**Calculated change in volume per atom and distance to the site's neighbours for point defects in crystals that contain silicon**

We start from 11 point defects in crystals that contain silicon. For each of them the table gives the change in volume per atom and distance to the site's neighbours, calculated at the r2SCAN+D3(BJ) level with GPAW.

```
crystal	crystal structure	defect	change in volume (%)	mean distance to neighbours (Å)
CaSi	Cmcm	25% Sb	6.0	2.800
SiH	P-3m1	Sb-doped, cell of 36 atoms	2.9	1.703
SiSe2	P2_1/c	6.25% Cl	1.9	2.630
SiC	rock salt	12.5% Al	1.2	2.063
Si4GeC5	I-4m2	Al-doped, cell of 50 atoms	0.1	1.976
HfSiTe	P4/nmm	I-doped, cell of 24 atoms	1.6	2.999
Si2Ge3SnN8	Imm2	Bi-doped, cell of 28 atoms	6.6	2.229
SiGeSn2	P3m1	25% In	-1.6	2.754
InSiTe3	P-31m	Sn-doped, cell of 30 atoms	0.2	3.063
Si4GeC3	P-43m	25% P	-2.2	1.975
SiSn	P3m1	16.7% Al	1.6	2.670
```

The change in volume per atom ranges from -2.2 % for Si4GeC3 with 25% P to 6.6 % for Bi-doped Si2Ge3SnN8. For these crystals, the change in volume per atom and the distance to the site's neighbours appear to vary independently of each other. Among the crystals that contain carbon, 3 in number, the change in volume per atom averages -0.3 %. The other crystals average 2.4 %.